## Crystals of space group Pm-3m that contain phosphorus compared by lattice parameter a, transverse speed of sound and longitudinal speed of sound

I calculated the lattice parameter a, transverse speed of sound and longitudinal speed of sound for 11 crystals of space group Pm-3m that contain phosphorus with PET-OMat-S, using UPET, and put the results in the table below.

```
crystal,a (Å),transverse speed of sound (km/s),longitudinal speed of sound (km/s)
Mn4P,4.3965,1.883,3.937
Sr3PCl3,6.0537,2.718,4.610
Ca3GeP,5.3920,3.069,5.277
TiTa3P4,5.0424,2.834,5.413
Al4As3P,5.2462,3.212,5.832
Sc4As3P,5.4489,3.436,5.889
Y4P3N,5.5179,3.648,6.122
Mg3PCl3,5.2405,3.844,6.486
Al4AsP3,5.1382,3.712,6.665
Sc4AsP3,5.3637,3.916,6.723
Y4PN3,5.1402,4.071,6.733
```

Comparing the lattice parameter a with the longitudinal speed of sound across the table, there is no clear pattern. Sr3PCl3 has the largest lattice parameter a in the table (6.0537 Å), and Mn4P has the smallest lattice parameter a (4.3965 Å). Ca3GeP and Sc4AsP3 have nearly the same lattice parameter a (5.3920 Å and 5.3637 Å), but clearly different values of longitudinal speed of sound: 5.277 km/s and 6.723 km/s.